Data on crystals of space group C222_1: band gaps

For 10 crystals of space group C222_1, the band gaps were calculated with GLLB-SC using GPAW, and the results are given below. Structures used here come from an earlier relaxation with PBEsol. Mean atomic masses come from the formulas, not from the calculations.

| crystal | band gap (eV) | mean atomic mass (u) |
|---|---|---|
| Si2Ge3Sn | 0.77 | 65.5 |
| Li2BeSiO4 | 9.54 | 14.4 |
| Si4GeSn | 0.77 | 50.6 |
| GaPO4 | 8.00 | 27.4 |
| Si3GeC2 | 0.84 | 30.2 |
| Y3TaO7 | 5.95 | 50.9 |
| SiO2 | 9.96 | 20.0 |
| GeSnF4 | 5.55 | 44.6 |
| GeO2 | 6.42 | 34.9 |
| MgZnHgTe3 | 1.73 | 112.2 |

Si4GeSn and Y3TaO7 show that a similar mean atomic mass need not mean a similar band gap. The mean atomic masses are 50.6 u and 50.9 u, the band gaps 0.77 eV and 5.95 eV. Where the mean atomic mass is higher, the band gap is mostly smaller. Y3TaO7 departs from this pattern relative to Si3GeC2. Its mean atomic mass is higher, 50.9 u against 30.2 u, while its band gap is larger, 5.95 eV against 0.84 eV. MgZnHgTe3 compared with Si4GeSn gives a second exception. Its mean atomic mass is higher (112.2 u against 50.6 u), and its band gap is nevertheless larger (1.73 eV against 0.77 eV). The 5 crystals that contain oxygen have a mean band gap of 7.97 eV, the others one of 1.93 eV.